Computed maximum atomic spin moment and band gap for crystals of three elements

The table lists the maximum atomic spin moment and band gap of 7 crystals of three elements. All values were calculated with r2SCAN+rVV10 in the unnamed code. We took the structures from earlier relaxations with HSE06.

```
crystal  structure  max. spin moment of an atom (μB)  band gap (eV)
Lu2NiO4     I4/mmm                               1.5           1.36
Y2NiO4      I4/mmm                               1.5           1.14
La2NiO4     I4/mmm                               1.5           1.15
NiWO4         P2/c                               1.7           1.80
NiMoO4        Cmcm                               1.7           2.36
CoAs2O6      P-31m                               2.7           1.77
BiFeO3         R3c                               3.9           1.94
```

The largest band gap in the table is that of NiMoO4, 2.36 eV. The smallest is that of Y2NiO4, 1.14 eV. The maximum atomic spin moment and the band gap tend to rise together. For CoAs2O6 and NiMoO4 the order is not as expected. CoAs2O6 has a larger maximum atomic spin moment (2.7 μB against 1.7 μB) and a smaller band gap (1.77 eV against 2.36 eV).